# Band gaps for a set of crystals that contain oxygen

Listed: band gaps of 8 crystals that contain oxygen, computed with PBEsol in VASP. No calculation was needed for the mean atomic mass, which follows directly from the formula.

<table>
<tr><th>crystal</th><th>band gap (eV)</th><th>mean atomic mass (u)</th></tr>
<tr><td>CsC2O2 (I4/mmm)</td><td>0.00</td><td>37.79</td></tr>
<tr><td>In2O (antifluorite)</td><td>0.00</td><td>81.88</td></tr>
<tr><td>Sn3O4 (P2_1/m)</td><td>0.97</td><td>60.02</td></tr>
<tr><td>SnO (P2_1)</td><td>1.22</td><td>67.35</td></tr>
<tr><td>BaTiO3 (R3m)</td><td>2.27</td><td>46.64</td></tr>
<tr><td>CaH2O2 (P-3m1)</td><td>4.09</td><td>14.82</td></tr>
<tr><td>MgO (P1)</td><td>4.53</td><td>20.15</td></tr>
<tr><td>MgO (rock salt)</td><td>4.67</td><td>20.15</td></tr>
</table>

Where the mean atomic mass is higher, the band gap is usually smaller. Compare SnO (mean atomic mass 67.35 u, band gap 1.22 eV) with CsC2O2 (mean atomic mass 37.79 u, band gap 0.00 eV). SnO has the higher mean atomic mass, yet the larger band gap. Band gaps calculated with PBEsol are usually smaller than measured ones.